Band gaps across crystals that contain silicon

For this table we took 7 crystals that contain silicon and ran revPBE+D3(BJ) calculations in SIESTA to get their band gaps. The structures we used had already been relaxed with PBEsol, a different method from the one used here. We did not compute the mean atomic mass. We just read it off the chemical formula.

\begin{tabular}{lrrr}
\hline
crystal & structure & band gap (eV) & mean atomic mass (u) \\
\hline
Si3PbC4 & Amm2 & 0.6 & 42.4 \\
Si3SnC4 & Amm2 & 0.8 & 31.4 \\
SiGeO4 & P2\_1 & 4.3 & 27.5 \\
Si3GeC4 & Amm2 & 1.4 & 25.6 \\
Si2GeO6 & C222 & 4.7 & 25.0 \\
SiO2 & P6\_3/mmc & 6.3 & 20.0 \\
Si3CO8 & Cmmm & 2.1 & 18.7 \\
\hline
\end{tabular}

For band gap, the range ran from 0.6 eV for Si3PbC4 up to 6.3 eV for SiO2. We saw mean atomic mass run against band gap in the main, so that a larger band gap usually went with a lower mean atomic mass. An exception we marked was Si2GeO6. Its band gap of 4.7 eV was larger than the 2.1 eV of Si3CO8, but its mean atomic mass of 25.0 u came out higher than the 18.7 u of Si3CO8. When we split the table, the 4 crystals that contain carbon averaged a band gap of 1.2 eV and the rest one of 5.1 eV. In the series Si3GeC4 1.4 eV, Si3SnC4 0.8 eV, Si3PbC4 0.6 eV, where only one element changed down a group, the band gap went down each time.